For each of 11 crystals of space group Cmmm, the following table gives the density of states near the Fermi level, Fermi velocity and volume per atom as calculated with r2SCAN+SOC in the unnamed plane-wave code.

```
crystal  DOS within 0.2 eV of the Fermi level (states/eV per atom)  mean Fermi velocity (×10⁵ m/s)  volume per atom (Å³)
TiMo                                                         1.106                            4.65                  15.8
NbRu                                                         0.971                            4.26                  15.8
TaRu                                                         0.798                            4.56                  15.7
NbW                                                          0.640                            7.15                  16.8
NbMo                                                         0.604                            7.78                  16.7
Hf2TiN                                                       0.583                            3.14                  16.4
Hf2NbN                                                       0.462                            3.87                  16.4
RuW                                                          0.449                            4.69                  14.8
VW3                                                          0.446                            5.74                  15.3
ZrHf2N                                                       0.418                            4.20                  17.6
W3Mo                                                         0.412                            7.47                  15.9
```

For these entries, knowing the Fermi velocity does not allow the density of states near the Fermi level to be judged in any clear way. A similar Fermi velocity does not guarantee a similar density of states near the Fermi level: TiMo and TaRu have 4.65 ×10⁵ m/s and 4.56 ×10⁵ m/s, respectively, but 1.106 states/eV per atom and 0.798 states/eV per atom.